**Tabulated band gap, mean nearest-neighbour distance and ionisation energy of films that contain silicon**

The table below lists the band gap, mean nearest-neighbour distance and ionisation energy of 10 films that contain silicon, calculated with LDA in VASP.

<table>
<tr><th>crystal</th><th>crystal structure</th><th>film</th><th>band gap (eV)</th><th>mean nearest-neighbour distance (Å)</th><th>ionisation energy (eV)</th></tr>
<tr><td>SiO2(101)</td><td>P4_12_12</td><td>8.0 Å</td><td>5.368</td><td>1.6248</td><td>8.9</td></tr>
<tr><td>Si3N4(0001)</td><td>P6_3/m</td><td>5.8 Å</td><td>2.285</td><td>1.6563</td><td>6.4</td></tr>
<tr><td>In2Si2O7(110)</td><td>C2/m</td><td>10.3 Å</td><td>2.374</td><td>1.7155</td><td>7.6</td></tr>
<tr><td>SnSiO4(100)</td><td>P-42_1m</td><td>8.9 Å</td><td>1.956</td><td>1.7886</td><td>7.9</td></tr>
<tr><td>SiPbC2(11-20)</td><td>P3m1</td><td>5.1 Å</td><td>0.304</td><td>1.8405</td><td>4.9</td></tr>
<tr><td>HfSiC2(11-20)</td><td>P3m1</td><td>6.7 Å</td><td>1.138</td><td>1.8925</td><td>4.1</td></tr>
<tr><td>Si3Cl(0001)</td><td>–</td><td>10 Å, H-capped, Cl at the surface</td><td>0.581</td><td>2.1987</td><td>5.6</td></tr>
<tr><td>Si3Br(0001)</td><td>–</td><td>10 Å, H-capped, Br at the surface</td><td>0.534</td><td>2.2805</td><td>5.3</td></tr>
<tr><td>MgSiAs2(110)</td><td>I-42d</td><td>10.5 Å</td><td>0.909</td><td>2.3780</td><td>5.4</td></tr>
<tr><td>Ag2HgSiTe4(100)</td><td>I-42m</td><td>6.2 Å</td><td>0.861</td><td>2.5503</td><td>5.2</td></tr>
</table>

In general, a higher ionisation energy goes with a larger band gap, although the trend is not strict. The trend does not hold for Si3Cl(0001) and HfSiC2(11-20). Although the ionisation energy of Si3Cl(0001) is higher, at 5.6 eV compared with 4.1 eV, its band gap is smaller: 0.581 eV against 1.138 eV. Averaged over the 3 crystals that contain oxygen, the ionisation energy is 8.1 eV. For the remaining crystals the mean is 5.3 eV.